Crystals that contain palladium: formation energy and density of states near the Fermi level

The table lists the formation energy and density of states near the Fermi level of 9 crystals that contain palladium, calculated with rev-vdW-DF2 in VASP 6.6.1.

```
crystal            formation energy (eV/atom)  DOS within 0.2 eV of the Fermi level (states/eV per atom)
AlPd3Pb2I2 (Imm2)                       −0.33                                                      0.331
Ni2Pd2SiGe (P4mm)                       −0.56                                                      0.163
Mg4Pd (Ccce)                            −0.19                                                      0.418
PdPb2 (I4/mmm)                          −0.15                                                      0.601
FePdAsCl (Pmm2)                         −0.05                                                      0.858
PdReTe4 (P-3m1)                          0.04                                                      0.900
Ti2Pd (I4/mmm)                          −0.46                                                      0.652
NiPd3Te4 (R3m)                          −0.24                                                      0.538
PdPtTe2S2 (Pm)                          −0.36                                                      0.369
```

Of all entries, PdReTe4 has the highest formation energy (0.04 eV/atom) and Ni2Pd2SiGe the lowest (−0.56 eV/atom). Crystals with a higher density of states near the Fermi level mostly have a higher formation energy as well. The tendency does not hold for Ti2Pd and Mg4Pd. Although the density of states near the Fermi level of Ti2Pd, 0.652 states/eV per atom, is higher than that of Mg4Pd, 0.418 states/eV per atom, its formation energy of −0.46 eV/atom is lower than the −0.19 eV/atom of Mg4Pd.